# Crystals that contain titanium: Poisson's ratio, Debye temperature, shear modulus and volume per atom

Each row is one of 6 crystals that contain titanium. The Poisson's ratio, Debye temperature, shear modulus and volume per atom come from calculations with r2SCAN. The program was VASP.

```json
[
  {"crystal": "TiAs", "structure": "P6_3/mmc", "Poisson's ratio": 0.2390, "elastic Debye temperature (K)": 471.1, "shear modulus (GPa)": 80.27, "volume per atom (Å³)": 17.3},
  {"crystal": "Ba2TiNbO6", "structure": "Fm-3m", "Poisson's ratio": 0.2506, "elastic Debye temperature (K)": 571.2, "shear modulus (GPa)": 107.07, "volume per atom (Å³)": 13.5},
  {"crystal": "Ti2Co3Ir3", "structure": "R-3m", "Poisson's ratio": 0.2702, "elastic Debye temperature (K)": 466.9, "shear modulus (GPa)": 148.95, "volume per atom (Å³)": 13.0},
  {"crystal": "Ti2SiGeO8", "structure": "I-4m2", "Poisson's ratio": 0.3266, "elastic Debye temperature (K)": 706.1, "shear modulus (GPa)": 92.96, "volume per atom (Å³)": 10.1},
  {"crystal": "Ti2N2O", "structure": "I4/mmm", "Poisson's ratio": 0.3826, "elastic Debye temperature (K)": 522.8, "shear modulus (GPa)": 46.39, "volume per atom (Å³)": 14.1},
  {"crystal": "SrTiGaIr", "structure": "F-43m", "Poisson's ratio": 0.4645, "elastic Debye temperature (K)": 124.2, "shear modulus (GPa)": 8.40, "volume per atom (Å³)": 18.1}
]
```

- The largest volume per atom belongs to SrTiGaIr, with 18.1 Å³. The smallest volume per atom belongs to Ti2SiGeO8, with 10.1 Å³.
- Here volume per atom and shear modulus mostly move in opposite directions. A larger volume per atom usually comes with a lower shear modulus.
- Compare TiAs and Ti2N2O. TiAs has the larger volume per atom, 17.3 Å³ against 14.1 Å³. But its shear modulus, 80.27 GPa, is higher than the 46.39 GPa of Ti2N2O.
- The mean volume per atom is 12.6 Å³ for the 3 crystals that contain oxygen, and 16.1 Å³ for the rest.

Whether each crystal can be made is not shown by these calculations. Some exist only on paper.